Oxygen interstitials in crystals that contain carbon: defect formation energy, maximum shift of a host atom and density of states near the Fermi level

What follows are the calculated defect formation energy, maximum shift of a host atom and density of states near the Fermi level of 10 oxygen interstitials in crystals that contain carbon. The method was PBE, and the program was VASP.

| crystal | crystal structure | defect | defect formation energy (eV) | max. shift of a host atom (Å) | DOS within 0.4 eV of the Fermi level (states/eV per atom) |
|---|---|---|---|---|---|
| Ti2C | Fd-3m | O interstitial, cell of 25 atoms | -5.7 | 0.0 | 0.5 |
| Ta4C3 | R3m | O interstitial, cell of 29 atoms | -2.3 | 0.1 | 0.4 |
| Ti8C5 | R-3m | O interstitial, cell of 27 atoms | -5.6 | 0.1 | 0.5 |
| NbC | rock salt | O interstitial, cell of 33 atoms | 1.9 | 0.3 | 0.3 |
| NbCrC2 | R-3m | O interstitial, cell of 29 atoms | 3.0 | 0.3 | 0.5 |
| TaNbC2 | R-3m | O interstitial, cell of 29 atoms | 1.9 | 0.3 | 0.3 |
| TaC | I4/mmm | O interstitial, −2% biaxial strain in the (001) plane, cell of 33 atoms | 2.9 | 0.3 | 0.3 |
| ZrTaC2 | P4/mmm | O interstitial, −1.6% biaxial strain in the (001) plane, cell of 33 atoms | 1.9 | 0.4 | 0.3 |
| Si2GeC | P3m1 | O interstitial, cell of 33 atoms | -1.9 | 0.5 | 0.1 |
| Nb2WCN2 | P3m1 | O interstitial, cell of 25 atoms | 3.7 | 0.7 | 0.2 |

As a rule, the maximum shift of a host atom is larger where the defect formation energy is higher. The tendency does not hold for the O interstitial in NbCrC2 and the O interstitial in Si2GeC. Of the two, the O interstitial in NbCrC2 has the higher defect formation energy, at 3.0 eV compared with -1.9 eV. But its maximum shift of a host atom of 0.3 Å is smaller than the 0.5 Å of the O interstitial in Si2GeC. The tendency also breaks down for the O interstitial in TaC and the O interstitial in ZrTaC2. With 2.9 eV, the O interstitial in TaC has a higher defect formation energy than the O interstitial in ZrTaC2, which has 1.9 eV. Even so, the maximum shift of a host atom of the O interstitial in TaC is smaller, at 0.3 Å versus 0.4 Å.